**Films with (11-20) faces: calculated band gap, ionisation energy and surface energy**

Using PBE calculations run in VASP 6.6.1, the band gap, ionisation energy and surface energy were determined for 7 films with (11-20) faces. The results are shown below.

| crystal | crystal structure | film | band gap (eV) | ionisation energy (eV) | surface energy (J/m²) |
|---|---|---|---|---|---|
| SnC(11-20) | P3m1 | 3.6 Å | 0.31 | 4.042 | 0.60 |
| MgSnN2(11-20) | P-6m2 | 3.7 Å | 0.32 | 4.771 | 0.99 |
| CdSiN2(11-20) | R3m | 4.8 Å | 0.47 | 5.125 | 0.66 |
| GeSn4C3(11-20) | R3m | 3.8 Å | 0.62 | 4.804 | 0.72 |
| ZnCdBrN(11-20) | R3m | 5.2 Å | 0.62 | 4.974 | 0.06 |
| CsGeBr3(11-20) | R3m | 8.0 Å | 2.58 | 5.798 | 0.04 |
| ScAlMgO4(11-20) | R3m | 8.2 Å | 3.58 | 5.643 | 1.19 |

The ionisation energy ranges from 4.042 eV for SnC(11-20) to 5.798 eV for CsGeBr3(11-20). In these crystals, a larger band gap generally goes along with a higher ionisation energy. The trend does not hold for every pair. For GeSn4C3(11-20) the band gap is 0.62 eV, larger than the 0.47 eV of CdSiN2(11-20), but the ionisation energy of GeSn4C3(11-20) is 4.804 eV, which is lower than the 5.125 eV found for CdSiN2(11-20). Averaged over the 3 crystals that contain tin, the ionisation energy is 4.539 eV, compared with 5.385 eV for the others.